Listed below are Drude plasma energy, transverse speed of sound and elastic constant C11 for 11 crystals of space group R3m that contain nitrogen. None of the values is measured, since all come from PBEsol calculations in the unnamed code.

```
crystal	Drude plasma energy (eV)	transverse speed of sound (km/s)	C11 (GPa)
TiAlCN	1.66	6.07	512.3
HfVN2	3.39	2.87	299.6
Ti2GaN	3.61	4.48	328.2
HfTiN2	4.51	3.28	324.8
VWN	4.56	2.84	459.3
TiWN	4.74	2.79	444.8
Ti2SiN	4.79	5.11	328.7
TiNbN2	4.86	3.39	301.0
TaMoN	4.87	2.55	410.2
ZrHfN2	5.18	3.14	314.8
Nb3CN	5.23	3.81	463.7
```

- Of the crystals listed, Nb3CN has the highest Drude plasma energy, at 5.23 eV. The lowest Drude plasma energy belongs to TiAlCN, at 1.66 eV.
- The table shows no clear relation between the Drude plasma energy and the transverse speed of sound.
- A similar Drude plasma energy does not imply a similar transverse speed of sound. TiWN and Ti2SiN have Drude plasma energies of 4.74 eV and 4.79 eV but transverse speeds of sound of 2.79 km/s and 5.11 km/s.